Using Quantum ESPRESSO with PBEsol+U, we calculated the band gaps of 8 crystals that contain barium, and the results are collected in the table. Structures used here were relaxed beforehand with PBE. Only the formula is needed for the mean atomic mass, so it is not a result of the calculations.

\begin{tabular}{lrrr}
\hline
crystal & structure & band gap (eV) & mean atomic mass (u) \\
\hline
BaSrTi2O6 & P4/mmm & 2.16 & 41.7 \\
BaTiAl2O6 & R32 & 1.67 & 33.5 \\
Ba3CaMn4O12 & P-3m1 & 0.53 & 43.2 \\
BaSrZr2O6 & Amm2 & 3.18 & 50.3 \\
Ba2TiSnO6 & P4/mmm & 1.57 & 53.7 \\
Ba2SrCaTi4O12 & I4/mmm & 1.99 & 39.3 \\
Ba3Mn4PbO12 & P-3m1 & 0.31 & 51.5 \\
Ba2Ti3PbO9 & P3m1 & 2.79 & 51.3 \\
\hline
\end{tabular}

At 3.18 eV, the band gap of BaSrZr2O6 is the largest listed. Ba3Mn4PbO12 sits at the other end with 0.31 eV. Sorted by mean atomic mass, the crystals fall in no recognizable order of band gap.

Similar mean atomic mass need not mean similar band gap: Ba3Mn4PbO12 (51.5 u, 0.31 eV) and Ba2Ti3PbO9 (51.3 u, 2.79 eV) show this. The 3 crystals that contain strontium have a mean band gap of 2.44 eV, the others one of 1.37 eV.